Below are work function and surface energy for 10 films with (010) faces. All numbers come from r2SCAN calculations run in VASP 6.6.1.

```
crystal          crystal structure    film  work function (eV)  surface energy (J/m²)
Ta2MoCN2(010)                 Amm2   4.5 Å                4.35                    3.6
TaWSi(010)                    Ima2   6.0 Å                4.05                    3.2
HfPtSi(010)                   Pnma   7.8 Å                4.61                    2.4
Mo2Si3Ge(010)                 Amm2   6.8 Å                4.22                    2.1
Na2LiRh3O6(010)               C2/m   4.7 Å                3.65                    2.1
Cu2Pt(010)                  P2_1/m   4.1 Å                4.78                    2.0
NbAl6W(010)                   C2/m   9.7 Å                4.45                    1.9
Cu2PdSn(010)                P2_1/m   4.4 Å                4.56                    1.0
Ag2PdO2(010)                  Immm   6.7 Å                4.82                    1.0
LaAu(010)                     Cmcm  17.0 Å                2.73                    0.8
```

No clear relation between surface energy and work function shows up in this table.